This section reports calculated density of states near the Fermi level and net spin moment per atom for 12 crystals that contain iron. All values come from RPBE calculations carried out in SIESTA 5.4.2. The geometries used here are not relaxed with the same method as the properties. They come from an earlier relaxation with PBEsol.

```
crystal               DOS within 0.2 eV of the Fermi level (states/eV per atom)  net moment per atom (μB)
Fe4Co (Fmmm)                                                              0.779                      2.25
Fe2CoPd (Pmmm)                                                            0.977                      1.90
MnFe3Ni2Pt2 (Pmmm)                                                        0.860                      1.75
MnFe3Pd2Pt2 (Pmmm)                                                        0.947                      1.70
Mn2FeSn (Ama2)                                                            0.844                      1.35
LaScFe4 (F-43m)                                                           0.962                      1.25
MnFePdSi (F-43m)                                                          0.368                      1.24
FeNiPt2 (Pmmm)                                                            0.990                      1.07
Ba2Fe2S2OF2 (I4/mmm)                                                      0.338                      0.88
MnFe2Si (Heusler)                                                         0.981                      0.75
FeCoNi2B2 (Fmm2)                                                          0.881                      0.52
FeNiB2 (Amm2)                                                             0.379                      0.29
```

In terms of net spin moment per atom, Fe4Co (2.25 μB) and FeNiB2 (0.29 μB) mark the two ends of the range. The net spin moment per atom and the density of states near the Fermi level do not appear to be related in any consistent way here.

Splitting the table, the 4 entries that contain nickel average 0.91 μB in net spin moment per atom, compared with 1.42 μB for the others. The densities of states near the Fermi level of LaScFe4 and MnFePdSi, at 0.962 states/eV per atom and 0.368 states/eV per atom, are well apart, even though their net spin moments per atom are nearly equal at 1.25 μB and 1.24 μB.